## Table of volume per atom, formation energy and maximum atomic spin moment for crystals that contain vanadium

For this report I calculated the volume per atom, formation energy and maximum atomic spin moment of 10 crystals that contain vanadium with PBE+U, using VASP, and the results are collected in the table.

\begin{tabular}{lrrr}
\hline
crystal & volume per atom (Å³) & formation energy (eV/atom) & max. spin moment of an atom (μB) \\
\hline
VCo4GeO8 (P1) & 10.72 & -1.721 & 2.71 \\
K4V2NiO6 (C2/m) & 18.83 & -1.748 & 1.73 \\
VReO4 (Cmcm) & 10.90 & -2.235 & 1.82 \\
Na2CaV2O7 (I4/mmm) & 11.86 & -2.399 & 0.00 \\
V2Cr2O5F7 (C2) & 12.78 & -2.586 & 2.70 \\
V2BeO4 (P2\_1/c) & 9.87 & -2.697 & 1.88 \\
Ti2VPbO7 (P2\_1/m) & 12.52 & -2.885 & 1.05 \\
LiVCoF6 (P321) & 11.26 & -2.942 & 2.80 \\
CsVNiF6 (Imma) & 16.28 & -2.964 & 1.89 \\
BaCa2V2O7 (Cmcm) & 12.75 & -2.978 & 0.97 \\
\hline
\end{tabular}

At the top of the range for volume per atom is K4V2NiO6 with 18.83 Å³, and at the bottom is V2BeO4 with 9.87 Å³. Comparing the volume per atom with the formation energy, I did not see a consistent pattern in these crystals. VCo4GeO8 and VReO4 have nearly the same volume per atom (10.72 Å³ and 10.90 Å³), but their formation energies are clearly different, at −1.721 eV/atom and −2.235 eV/atom.